## Distance to the site's neighbours and change in volume per atom of antimony-doped crystals

This entry covers 9 antimony-doped crystals. Their distance to the site's neighbours and change in volume per atom were calculated with r2SCAN+D3(BJ), using the unnamed code.

\begin{tabular}{lrrrr}
\hline
crystal & crystal structure & defect & mean distance to neighbours (Å) & change in volume (\%) \\
\hline
SiTe2 & CdI2 type & Sb-doped, cell of 54 atoms & 2.71 & -0.372 \\
Ca3SnO & Pm-3m & Sb-doped, cell of 40 atoms & 3.41 & -0.345 \\
Zr2Hf3Se10 & P-3m1 & Sb-doped, cell of 45 atoms & 2.88 & -0.261 \\
NbWTeSe3 & P3m1 & Sb-doped, cell of 24 atoms & 2.81 & 0.395 \\
CdSe & rock salt & Sb-doped, cell of 54 atoms & 2.91 & 0.708 \\
WSeS & C2/m & Sb-doped, cell of 24 atoms & 2.76 & 1.456 \\
SrCuSeF & P4/nmm & Sb-doped, cell of 32 atoms & 2.55 & 2.006 \\
Cu3PSe4 & I-42m & Sb-doped, cell of 40 atoms & 2.55 & 2.030 \\
LiNbO3 & R3c & Sb-doped, cell of 40 atoms & 2.24 & 4.839 \\
\hline
\end{tabular}

Crystals with a larger change in volume per atom mostly have a smaller distance to the site's neighbours. The tendency has exceptions. Sb-doped CdSe has a larger change in volume per atom than Sb-doped SiTe2, at 0.708 % against −0.372 %. Yet its distance to the site's neighbours is larger, at 2.91 Å against 2.71 Å. The change in volume per atom ranges from −0.372 % for Sb-doped SiTe2 to 4.839 % for Sb-doped LiNbO3.